The following table holds 10 crystals of two elements together with their volume per atom and Fermi velocity, all calculated by me with r2SCAN in VASP.

```
crystal  structure  volume per atom (Å³)  mean Fermi velocity (×10⁵ m/s)
ZnCu2       I4/mmm                  12.2                          11.476
CdCu2       I4/mmm                  14.3                          11.540
MnPt        P4/mmm                  15.0                           9.904
TaGa        P4/mmm                  16.3                           6.774
InPt     CsCl type                  17.8                          10.939
IrSn     NiAs type                  19.5                           7.919
TiIn2       I4/mmm                  21.1                           4.091
Hf2Cd       I4/mmm                  21.5                           3.554
YNb      CsCl type                  23.6                           3.672
PbS      CsCl type                  24.1                           3.878
```

The volume per atom ranges from 12.2 Å³ for ZnCu2 up to 24.1 Å³ for PbS. In most cases, the crystal with the larger volume per atom has the lower Fermi velocity. One counterexample is PbS compared with Hf2Cd. Its volume per atom is larger (24.1 Å³ versus 21.5 Å³), while its Fermi velocity is higher (3.878 ×10⁵ m/s versus 3.554 ×10⁵ m/s).